# Minimum optical phonon frequency and elastic constant C12 across crystals that contain phosphorus

Here we have 9 crystals that contain phosphorus, and for each one the minimum optical phonon frequency and elastic constant C12 were calculated with PET-OMat-S, using UPET.

```
crystal,min. optical phonon at Γ (cm⁻¹),C12 (GPa)
Li2MnCoP2 (P-4m2),222,28.3
B4PN3 (P3m1),216,256.0
NbP (I4_1md),178,150.9
BeGeAsP (R3m),79,44.9
AlGa4As3P2 (I-4m2),61,22.4
Ba2Pd4Ge3P (P4mm),59,36.6
Al8P3N5 (P3m1),42,64.2
Ga4SbAs2P3 (R3m),12,64.4
LaTaP2Cl2 (R-3m),-131,74.6
```

Of all the crystals here, the elastic constant C12 is highest for B4PN3 (256.0 GPa) and lowest for AlGa4As3P2 (22.4 GPa). As far as this table goes, the elastic constant C12 and the minimum optical phonon frequency have no clear connection.

If you see a minus sign in front of a phonon frequency here, read it as an imaginary frequency. That means the structure, as it stands, is not stable.